## Crystals of space group Pmmm, with calculated formation energy and net spin moment per atom

This table holds calculated formation energy and net spin moment per atom for 9 crystals of space group Pmmm. The method was PBE, and the program Quantum ESPRESSO. Unlike the other columns, the mean atomic mass was not calculated but derived from the formula.

| crystal | formation energy (eV/atom) | net moment per atom (μB) | mean atomic mass (u) |
|---|---|---|---|
| Cr3SiO8 | -2.0449 | 0.500 | 26 |
| Cr3GeO8 | -1.8134 | 0.500 | 30 |
| Cr3SnO8 | -1.7562 | 0.500 | 34 |
| Al2Ni3Pt3 | -0.6066 | 0.169 | 102 |
| MnNi4Pd2Pt | -0.0641 | 0.890 | 87 |
| Mn2Fe3Ni7 | -0.0412 | 1.605 | 57 |
| Mn2Fe2Ni3Pd | -0.0281 | 1.878 | 63 |
| MnCo4Pd2Pt | 0.0323 | 1.484 | 87 |
| Fe3Ni4Hg | 0.0654 | 1.304 | 75 |

The data show that a larger net spin moment per atom is usually found alongside a higher formation energy. Against the tendency, Al2Ni3Pt3 shows a higher formation energy than Cr3SiO8 (-0.6066 eV/atom against -2.0449 eV/atom) together with a smaller net spin moment per atom (0.169 μB against 0.500 μB). The tendency is broken by Fe3Ni4Hg and Mn2Fe3Ni7 as well. The formation energy is higher for Fe3Ni4Hg (0.0654 eV/atom) than for Mn2Fe3Ni7 (-0.0412 eV/atom), while the net spin moment per atom of Fe3Ni4Hg (1.304 μB) is smaller than the net spin moment per atom of Mn2Fe3Ni7 (1.605 μB).